## Band gap, lattice parameter a and minimum optical phonon frequency for crystals with the half-Heusler structure that contain selenium

This table collects 6 crystals with the half-Heusler structure that contain selenium together with their band gap, lattice parameter a and minimum optical phonon frequency. The values come from calculations with PBEsol, run in VASP.

```
crystal	band gap (eV)	a (Å)	min. optical phonon at Γ (cm⁻¹)
CsKSe	1.834	8.0200	86
MnCoSe	0.000	5.5296	191
TiSeO	0.000	5.6598	-148
HfSeO	0.904	5.8848	-109
CeSeO	1.009	6.2289	59
ZrSeO	0.872	5.9279	-116
```

Crystals with a larger lattice parameter a mostly have a larger band gap as well. The trend is not followed by ZrSeO and HfSeO. The lattice parameter a of ZrSeO is larger (5.9279 Å, against 5.8848 Å for HfSeO), while the band gap of ZrSeO, at 0.872 eV, is smaller than the 0.904 eV of HfSeO. Look at the series TiSeO 0.000 eV, ZrSeO 0.872 eV, HfSeO 0.904 eV. Only one element is swapped, each time for the next one down its group, and the band gap goes up every time.

If you spot a negative number among the phonon frequencies below, read it as an imaginary frequency. Imaginary frequencies mean the structure is not stable in the form shown.